Listed below are 6 point defects in crystals that contain potassium together with their maximum atomic spin moment and gap between filled and empty levels. These values were obtained from PBE+D3(BJ) calculations in CP2K. The geometries were taken from an earlier relaxation with PBE.

```
crystal    crystal structure                                     defect  max. spin moment of an atom (μB)  gap between filled and empty levels (eV)
KAlF4                  I-4m2                 Pb-doped, cell of 48 atoms                               0.9                                      0.00
K8LiAlP4                C2/m                                     25% Ge                               0.9                                      0.00
K4ZnAs2                 R-3m  K vacancy (9-fold site), cell of 27 atoms                               0.2                                      0.00
K5Br2Cl3                C2/m               Br vacancy, cell of 29 atoms                               0.2                                      0.05
KAgGeF6                F-43m                 Sb-doped, cell of 36 atoms                               0.4                                      0.12
K2CdSiSe4                I-4                 Bi-doped, cell of 32 atoms                               0.9                                      0.70
```

From these data, no systematic connection between maximum atomic spin moment and gap between filled and empty levels can be identified.